I ran LDA calculations in VASP 6.6.1 for 10 point defects in crystals that contain nitrogen, and the table gives the resulting density of states near the Fermi level and defect formation energy.

| crystal | crystal structure | defect | DOS within 0.4 eV of the Fermi level (states/eV per atom) | defect formation energy (eV) |
|---|---|---|---|---|
| TiN | I4/mmm | N interstitial, −4.5% biaxial strain in the (001) plane, cell of 33 atoms | 0.34 | 5.06 |
| ZrTiN2 | R-3m | Ti vacancy, cell of 31 atoms | 0.30 | 4.32 |
| NbN | WC type | N interstitial, cell of 37 atoms | 0.18 | 7.12 |
| Hf5CN4 | R-3m | Hf vacancy (site 3 of 3), cell of 29 atoms | 0.24 | 3.11 |
| TaNbCN | R3m | O interstitial, cell of 29 atoms | 0.30 | 0.32 |
| Ta2W2CN3 | Cmm2 | C vacancy, cell of 31 atoms | 0.31 | 2.87 |
| YSc5N6 | P-3m1 | H interstitial, cell of 37 atoms | 0.06 | 0.30 |
| ScN | rock salt | N vacancy, cell of 31 atoms | 0.16 | 3.99 |
| WMoN2 | P3m1 | Mo vacancy (site 2 of 2), cell of 31 atoms | 0.35 | 0.18 |
| HfNbCN | R3m | N vacancy, cell of 27 atoms | 0.34 | 2.97 |

The highest defect formation energy in the table belongs to the N interstitial in NbN (7.12 eV), and the lowest to the Mo vacancy in WMoN2 (0.18 eV). In this set of crystals, the density of states near the Fermi level and the defect formation energy do not appear to be related in any clear way. For the defects, which are neutral, the energies are referenced to the pure elements as the source and sink of atoms.